I calculated the surface energy and mean nearest-neighbour distance of 9 films that contain lanthanum with PET-OMAD-S, using UPET, and the values are collected below.

| crystal | crystal structure | film | surface energy (J/m²) | mean nearest-neighbour distance (Å) |
|---|---|---|---|---|
| LaNiSi(110) | I4_1md | 4.4 Å | 1.034 | 2.397 |
| LaYO3(010) | P2_1/m | 3.8 Å | 0.942 | 2.173 |
| LaAs(110) | rock salt | 19.7 Å | 0.895 | 3.000 |
| LaHg2(11-20) | P6/mmm | 10.0 Å | 0.827 | 3.060 |
| La2Al2I(11-20) | P6_3/mmc | 8.7 Å | 0.758 | 2.942 |
| LaSe(110) | rock salt | 8.5 Å | 0.708 | 2.967 |
| LaMg3(110) | Fm-3m | 10.5 Å | 0.677 | 3.157 |
| LaIn3(111) | Cu3Au type | 8.1 Å | 0.652 | 3.247 |
| LaBi(001) | rock salt | 16.4 Å | 0.340 | 3.235 |

Of all entries, LaNiSi(110) shows the highest surface energy, at 1.034 J/m², while the lowest surface energy belongs to LaBi(001), at 0.340 J/m². Broadly, the mean nearest-neighbour distance falls as the surface energy rises across the table, though not in every case.

LaAs(110) and La2Al2I(11-20) go against this. LaAs(110) has the higher surface energy of the two (0.895 J/m² against 0.758 J/m²), but its mean nearest-neighbour distance of 3.000 Å is larger than the 2.942 Å of La2Al2I(11-20). I also see the tendency broken for LaHg2(11-20) against LaSe(110). With 0.827 J/m², LaHg2(11-20) has a higher surface energy than LaSe(110) (0.708 J/m²), while its mean nearest-neighbour distance (3.060 Å) is larger than that of LaSe(110) (2.967 Å).